Films that contain niobium: surface energy and ionisation energy

For 7 films that contain niobium, the table gives surface energy and ionisation energy. Everything in it was computed with PBE in VASP.

```
crystal	crystal structure	film	surface energy (J/m²)	ionisation energy (eV)
Nb2S5(100)	C2	15.6 Å	0.120	6.323
NbVO5(010)	Cm	7.5 Å	0.369	6.996
Nb2O5(010)	Pmmn	6.5 Å	0.602	5.830
LiNbO3(10-11)	R-3	13.0 Å	0.628	7.403
TiNbO4(100)	P-42_1m	9.5 Å	0.648	4.811
Ba2LaNbO6(010)	C2/m	12.3 Å	0.919	4.948
Nb3N5(001)	Cmcm	15.5 Å	1.357	4.745
```

Broadly, the crystals with a higher ionisation energy are the ones with a lower surface energy, though there are exceptions. A case that breaks the pattern is LiNbO3(10-11). Its ionisation energy is higher than that of Nb2S5(100) (7.403 eV vs. 6.323 eV), and still its surface energy is higher, 0.628 J/m² against 0.120 J/m² for Nb2S5(100).